Set out below are the maximum shift of a host atom and outward shift of the neighbours of 6 silicon vacancies in crystals that contain tin. Every value was calculated with tblite, using GFN1-xTB.

```
crystal   crystal structure                                      defect  max. shift of a host atom (Å)  mean outward shift of neighbours (Å)
SiSn7                  P3m1                Si vacancy, cell of 31 atoms                          1.610                                 −0.44
Si4Sn                    Cm  Si vacancy (site 5 of 8), cell of 29 atoms                          1.127                                 −0.45
SiGe2Sn                Pmm2                Si vacancy, cell of 31 atoms                          0.590                                 −0.35
Si7GeSn2               Imm2  Si vacancy (site 3 of 7), cell of 29 atoms                          0.558                                 −0.42
Si3Ge4Sn               Pmm2  Si vacancy (site 2 of 2), cell of 31 atoms                          0.285                                 −0.16
Si7Ge8Sn                 Cm  Si vacancy (site 6 of 7), cell of 31 atoms                          0.272                                 −0.17
```

The extremes of maximum shift of a host atom are found in the Si vacancy in SiSn7 (1.610 Å) and the Si vacancy in Si7Ge8Sn (0.272 Å). There is a general tendency for the maximum shift of a host atom to be smaller in those crystals whose outward shift of the neighbours is larger. Compare the Si vacancy in SiSn7 with the Si vacancy in Si4Sn: the outward shift of the neighbours is larger for the Si vacancy in SiSn7 (−0.44 Å, against −0.45 Å), whereas the maximum shift of a host atom is larger (1.610 Å, against 1.127 Å).